Using Quantum ESPRESSO with PBEsol, the band gap and surface energy were calculated for each of 14 films with (110) faces that contain sulfur, and the table records the results.

| crystal | crystal structure | film | band gap (eV) | surface energy (J/m²) |
|---|---|---|---|---|
| NiS2(110) | Pa-3 | 5.9 Å | 0.000 | 0.738 |
| Cd2SeS(110) | P4/mmm | 13.8 Å | 0.000 | 0.321 |
| TaReTe2S2(110) | Imm2 | 5.1 Å | 0.000 | 0.634 |
| NiCuSe2S2(110) | P2/m | 5.8 Å | 0.000 | 0.262 |
| CsRbPt3S4(110) | Fmm2 | 11.0 Å | 0.000 | 0.892 |
| HgS(110) | zinc blende | 10.4 Å | 0.464 | 0.246 |
| Hg2SeS(110) | Pmc2_1 | 3.7 Å | 0.860 | 0.155 |
| TiS2(110) | I-42d | 5.7 Å | 1.000 | -0.077 |
| CuBS2(110) | I-42d | 5.3 Å | 1.094 | 0.450 |
| Ba2MgSO6(110) | Fm-3m | 8.2 Å | 1.148 | 1.044 |
| CsKS(110) | half-Heusler | 8.2 Å | 1.672 | 0.216 |
| GeS2(110) | I-42d | 5.9 Å | 1.946 | 0.595 |
| CdZnS2(110) | I-42d | 6.0 Å | 2.032 | 0.505 |
| ZnS(110) | zinc blende | 17.1 Å | 2.260 | 0.531 |

The highest surface energy in the table belonged to Ba2MgSO6(110), at 1.044 J/m², while TiS2(110) had the lowest surface energy, at -0.077 J/m². Sorting the crystals by surface energy left their band gap values in no recognisable order. Taking only the 3 crystals that contain selenium, we obtained a mean surface energy of 0.246 J/m², compared with 0.525 J/m² for all others.